# Computed Fermi velocities for a set of crystals of space group P-3m1 that contain molybdenum

Calculations with LDA in SIESTA supply the Fermi velocities of the 6 crystals of space group P-3m1 that contain molybdenum shown below. Before these calculations, the structures were relaxed with a different method, PBEsol. The mean atomic mass is not a result of the calculations. It follows directly from the chemical formula.

| crystal | mean Fermi velocity (×10⁵ m/s) | mean atomic mass (u) |
|---|---|---|
| NbMo2 | 7.64 | 95 |
| TiMoN2 | 3.70 | 43 |
| ZrMoN2 | 3.49 | 54 |
| WMoN2 | 7.46 | 77 |
| WMo2 | 7.68 | 125 |
| TaMo2 | 7.44 | 124 |

A tendency is apparent: the mean atomic mass is mostly higher in those crystals where the Fermi velocity is higher. Compare NbMo2 and TaMo2: the Fermi velocity is higher for NbMo2 (7.64 ×10⁵ m/s against 7.44 ×10⁵ m/s), whereas the mean atomic mass of NbMo2 is lower (95 u against 124 u). This does not follow the tendency. At the upper end of the range in Fermi velocity stands WMo2, with 7.68 ×10⁵ m/s. At the lower end stands ZrMoN2, with 3.49 ×10⁵ m/s. Taking separately the 3 crystals that contain nitrogen, one obtains a mean Fermi velocity of 4.88 ×10⁵ m/s. The remaining crystals give 7.59 ×10⁵ m/s.